**Crystals that contain tellurium, mean nearest-neighbour distance, minimum optical phonon frequency and maximum zone-centre phonon frequency without LO shift**

Here are 14 crystals that contain tellurium. Their mean nearest-neighbour distance, minimum optical phonon frequency and maximum zone-centre phonon frequency without LO shift were calculated with PBE+D4 in CP2K. Mean atomic masses are from the formulas, not from the runs.

```
crystal	structure	mean atomic mass (u)	mean nearest-neighbour distance (Å)	min. optical phonon at Γ (cm⁻¹)	max. phonon at Γ, no LO shift (cm⁻¹)
InTe	P-6m2	121.21	2.831	10	204
Te5Se	C2	119.50	2.842	48	147
In2TeC	R3m	92.31	2.383	52	484
In4TeSe2S	P3m1	97.11	2.687	19	248
Bi2Sb2Te3Se3	Pm	128.12	2.936	37	178
InTe	R3m	121.21	2.827	31	205
Sb2TeSe2	R-3m	105.81	2.898	60	193
HgZnTe2	R3m	130.29	2.702	44	184
Al4TeSe2S	P3m1	53.19	2.474	23	464
GaInTe2	R3m	109.94	2.700	36	248
K3SbTe4	I-43m	93.68	3.043	29	177
GaTe	P-6m2	98.66	2.558	-51	328
Bi4Te2Se3S	C2/m	136.01	2.940	43	192
GaInTeSe	R3m	97.78	2.647	27	259
```

Crystals with a higher maximum zone-centre phonon frequency without LO shift mostly have a smaller mean nearest-neighbour distance. Bi4Te2Se3S and Te5Se go against this: Bi4Te2Se3S has the higher maximum zone-centre phonon frequency without LO shift (192 cm⁻¹ vs 147 cm⁻¹), yet its mean nearest-neighbour distance is larger (2.940 Å vs 2.842 Å). In2TeC has the highest maximum zone-centre phonon frequency without LO shift (484 cm⁻¹), Te5Se the lowest (147 cm⁻¹). The negative values here mark imaginary phonon frequencies, and those mean the structure isn't stable in this form.